## Crystals of four elements: density, formation energy and mean nearest-neighbour distance

This table holds 8 crystals of four elements. For each one it gives the density, formation energy and mean nearest-neighbour distance, as calculated with PBE in VASP.

| crystal | density (g/cm³) | formation energy (eV/atom) | mean nearest-neighbour distance (Å) |
|---|---|---|---|
| Ni2Pt6Si3Ge (Pm) | 13.7 | −0.520 | 2.3940 |
| Al3Ga4InN8 (Cm) | 5.2 | −0.711 | 1.9423 |
| Ta3Nb2VN6 (P-6) | 10.7 | −1.127 | 2.0753 |
| Li2BiSbO6 (P4/m) | 5.9 | −1.270 | 2.0914 |
| MgZn3CdO5 (Cm) | 5.2 | −1.579 | 2.0164 |
| Hf2SiSnO8 (Pmm2) | 3.3 | −2.663 | 1.8056 |
| ZrHf2GeO8 (Pmm2) | 8.0 | −2.885 | 2.0138 |
| Zr2HfTiO8 (C222) | 5.4 | −3.370 | 2.0236 |

The density is highest for Ni2Pt6Si3Ge (13.7 g/cm³) and lowest for Hf2SiSnO8 (3.3 g/cm³). As a rule, the mean nearest-neighbour distance is larger where the density is higher. The rule does not always hold. Compare ZrHf2GeO8 and Zr2HfTiO8: density 8.0 g/cm³ and 5.4 g/cm³, mean nearest-neighbour distance 2.0138 Å and 2.0236 Å. Here the crystal with the higher density has the smaller mean nearest-neighbour distance, against the trend.

Measured volumes are usually slightly smaller than those from PBE. As a result, the calculated densities are slightly too low.